The table below collects the band gap, formation energy and mean nearest-neighbour distance of 8 crystals of space group R-3m that contain selenium, all of them calculated with PBE+D3(BJ) in VASP. Measured band gaps are usually larger than those calculated with PBE+D3(BJ).

| crystal | band gap (eV) | formation energy (eV/atom) | mean nearest-neighbour distance (Å) |
|---|---|---|---|
| La2Se3 | 1.845 | −1.89 | 2.93 |
| Y2Se3 | 1.564 | −1.85 | 2.79 |
| Sc2Se3 | 0.994 | −1.67 | 2.64 |
| Sc2Te2Se | 0.000 | −1.35 | 2.82 |
| Bi3Se4 | 0.000 | −0.33 | 2.91 |
| Bi2TeSe2 | 0.536 | −0.31 | 2.95 |
| Mo2PSe2 | 0.000 | −0.29 | 2.48 |
| Ga2Te2Se | 0.000 | −0.23 | 2.74 |

The series Sc2Se3 0.994 eV, Y2Se3 1.564 eV, La2Se3 1.845 eV differs only in one element, taken from successively lower rows of the same group, and the band gap grows at every step. Comparing the band gap with the formation energy, one finds that a larger band gap goes with a lower formation energy in most of the table. A departure from this tendency is seen for Bi2TeSe2 and Sc2Te2Se. Of the two, Bi2TeSe2 has the larger band gap, 0.536 eV compared with 0.000 eV, whereas its formation energy, −0.31 eV/atom, is higher than the −1.35 eV/atom of Sc2Te2Se. The 3 crystals that contain tellurium have a mean band gap of 0.179 eV, whereas the others average 0.881 eV.